Computed density of states near the Fermi level, density and formation energy of selected crystals that contain silicon

For 12 crystals that contain silicon, the density of states near the Fermi level, density and formation energy given below were obtained from rev-vdW-DF2 calculations performed in VASP. Mean atomic masses were determined from the formulas and are not computed results.

```json
[
  {"crystal": "Si2SnPbC2", "structure": "P3m1", "mean atomic mass (u)": 68, "DOS within 0.2 eV of the Fermi level (states/eV per atom)": 0.29, "density (g/cm³)": 6.7, "formation energy (eV/atom)": 0.063},
  {"crystal": "Cd2Si2As3Cl3", "structure": "Cm", "mean atomic mass (u)": 61, "DOS within 0.2 eV of the Fermi level (states/eV per atom)": 0.16, "density (g/cm³)": 4.5, "formation energy (eV/atom)": -0.370},
  {"crystal": "Ti2Si3Sn2C3", "structure": "P3m1", "mean atomic mass (u)": 45, "DOS within 0.2 eV of the Fermi level (states/eV per atom)": 0.56, "density (g/cm³)": 4.9, "formation energy (eV/atom)": 0.318},
  {"crystal": "TiSiC2", "structure": "Pmm2", "mean atomic mass (u)": 25, "DOS within 0.2 eV of the Fermi level (states/eV per atom)": 0.40, "density (g/cm³)": 3.7, "formation energy (eV/atom)": 0.262},
  {"crystal": "ZrSi3C4", "structure": "Pmm2", "mean atomic mass (u)": 28, "DOS within 0.2 eV of the Fermi level (states/eV per atom)": 0.17, "density (g/cm³)": 3.4, "formation energy (eV/atom)": 0.547},
  {"crystal": "Zn3SiSe", "structure": "P3m1", "mean atomic mass (u)": 61, "DOS within 0.2 eV of the Fermi level (states/eV per atom)": 0.22, "density (g/cm³)": 5.1, "formation energy (eV/atom)": 0.044},
  {"crystal": "Ti2SiGe", "structure": "Pmmm", "mean atomic mass (u)": 49, "DOS within 0.2 eV of the Fermi level (states/eV per atom)": 0.60, "density (g/cm³)": 5.3, "formation energy (eV/atom)": -0.501},
  {"crystal": "Si3PbC6", "structure": "R3m", "mean atomic mass (u)": 36, "DOS within 0.2 eV of the Fermi level (states/eV per atom)": 0.18, "density (g/cm³)": 5.4, "formation energy (eV/atom)": 0.985},
  {"crystal": "SrSiN2", "structure": "P-6m2", "mean atomic mass (u)": 36, "DOS within 0.2 eV of the Fermi level (states/eV per atom)": 0.52, "density (g/cm³)": 2.8, "formation energy (eV/atom)": 0.901},
  {"crystal": "SiPbAsP", "structure": "R3m", "mean atomic mass (u)": 85, "DOS within 0.2 eV of the Fermi level (states/eV per atom)": 0.30, "density (g/cm³)": 6.0, "formation energy (eV/atom)": 0.051},
  {"crystal": "ZrSi2SnC2", "structure": "P3m1", "mean atomic mass (u)": 48, "DOS within 0.2 eV of the Fermi level (states/eV per atom)": 0.34, "density (g/cm³)": 5.3, "formation energy (eV/atom)": 0.057},
  {"crystal": "Ti2Si3C5", "structure": "R3m", "mean atomic mass (u)": 24, "DOS within 0.2 eV of the Fermi level (states/eV per atom)": 0.34, "density (g/cm³)": 3.5, "formation energy (eV/atom)": 0.288}
]
```

- Among the entries, the highest formation energy belongs to Si3PbC6, at 0.985 eV/atom, and the lowest to Ti2SiGe, at -0.501 eV/atom.
- In most cases, the formation energy is lower where the mean atomic mass is higher.
- Comparing Si3PbC6 with Ti2Si3C5 gives a counterexample. The mean atomic mass of Si3PbC6 (36 u) exceeds that of Ti2Si3C5 (24 u), while the formation energy of Si3PbC6 (0.985 eV/atom) is higher than that of Ti2Si3C5 (0.288 eV/atom).